The lattice parameters a shown for these 8 crystals with the rock-salt structure that contain fluorine come from r2SCAN calculations run in GPAW. The mean atomic mass is not a calculated result but follows from the formula.

```
crystal,a (Å),mean atomic mass (u)
KF,5.3107,29.0
NaF,4.6098,21.0
TlF,5.5564,111.7
CsF,6.0295,76.0
LiF,4.0320,13.0
AgF,4.9289,63.4
InF,5.4745,66.9
RbF,5.6395,52.2
```

The mean atomic mass and the lattice parameter a mostly rise together across the table. InF has a higher mean atomic mass than RbF (66.9 u against 52.2 u). Its lattice parameter a, at 5.4745 Å, is nevertheless smaller than the 5.6395 Å of RbF.

The lattice parameter a ranges from 4.0320 Å for LiF to 6.0295 Å for CsF. The lattice parameter a increases steadily along LiF 4.0320 Å, NaF 4.6098 Å, KF 5.3107 Å, RbF 5.6395 Å, CsF 6.0295 Å, where only one element changes down its group.